Calculated bulk modulus and transverse speed of sound for crystals that contain antimony

Bulk modulus and transverse speed of sound of 8 crystals that contain antimony, from r2SCAN+D3(BJ) calculations in the unnamed code. The mean atomic mass is not calculated but taken from the formula.

```json
[
  {"crystal": "Sr3LiSbO6 (R-3c)", "bulk modulus (GPa)": 102, "mean atomic mass (u)": 44, "transverse speed of sound (km/s)": 3.2},
  {"crystal": "Al3In3SbAs3P2 (P31m)", "bulk modulus (GPa)": 69, "mean atomic mass (u)": 69, "transverse speed of sound (km/s)": 2.8},
  {"crystal": "AlInSbAs (P3m1)", "bulk modulus (GPa)": 59, "mean atomic mass (u)": 85, "transverse speed of sound (km/s)": 2.5},
  {"crystal": "In6Sb2As3P (P31m)", "bulk modulus (GPa)": 53, "mean atomic mass (u)": 99, "transverse speed of sound (km/s)": 2.1},
  {"crystal": "GaInSb2 (P-4m2)", "bulk modulus (GPa)": 49, "mean atomic mass (u)": 107, "transverse speed of sound (km/s)": 2.2},
  {"crystal": "InSb (zinc blende)", "bulk modulus (GPa)": 46, "mean atomic mass (u)": 118, "transverse speed of sound (km/s)": 2.0},
  {"crystal": "Hg3BiSbS2Cl8 (Cm)", "bulk modulus (GPa)": 29, "mean atomic mass (u)": 85, "transverse speed of sound (km/s)": 1.5},
  {"crystal": "Hg3Sb2S2Cl8 (C2/m)", "bulk modulus (GPa)": 25, "mean atomic mass (u)": 80, "transverse speed of sound (km/s)": 1.5}
]
```

Of all entries, Sr3LiSbO6 has the highest bulk modulus and Hg3Sb2S2Cl8 the lowest bulk modulus, with 102 GPa and 25 GPa. On the whole, the higher the bulk modulus, the higher the transverse speed of sound. Against the trend, In6Sb2As3P has a higher bulk modulus than GaInSb2, 53 GPa against 49 GPa, while its transverse speed of sound of 2.1 km/s is lower than the 2.2 km/s of GaInSb2.